**Maximum gap near the Fermi level and maximum shift of a host atom for point defects in crystals that contain aluminium**

Below are maximum gap near the Fermi level and maximum shift of a host atom of 7 point defects in crystals that contain aluminium. All values were calculated with PBEsol in the unnamed plane-wave code.

| crystal | crystal structure | defect | max. gap near the Fermi level (eV) | max. shift of a host atom (Å) |
|---|---|---|---|---|
| AlPO4 | I-4 | P vacancy, −1.5% biaxial strain in the (001) plane, cell of 47 atoms | 3.27 | 0.74 |
| AlGaO3 | R32 | O vacancy (site 1 of 2), cell of 39 atoms | 3.25 | 0.33 |
| NaLiAl2Se4 | C222_1 | F interstitial, cell of 33 atoms | 2.34 | 0.97 |
| AlGa2InO6 | Cm | Al-on-Ga antisite (6-fold site), cell of 30 atoms | 1.91 | 0.09 |
| AlP | zinc blende | Cu interstitial, cell of 55 atoms | 1.38 | 0.06 |
| Al4As3P | Amm2 | As interstitial, cell of 65 atoms | 0.78 | 1.11 |
| AlAs | wurtzite | As vacancy, cell of 71 atoms | 0.65 | 0.52 |

The maximum shift of a host atom is largest for the As interstitial in Al4As3P, at 1.11 Å, and smallest for the Cu interstitial in AlP, at 0.06 Å. Between the maximum shift of a host atom and the maximum gap near the Fermi level of these crystals no clear connection appears.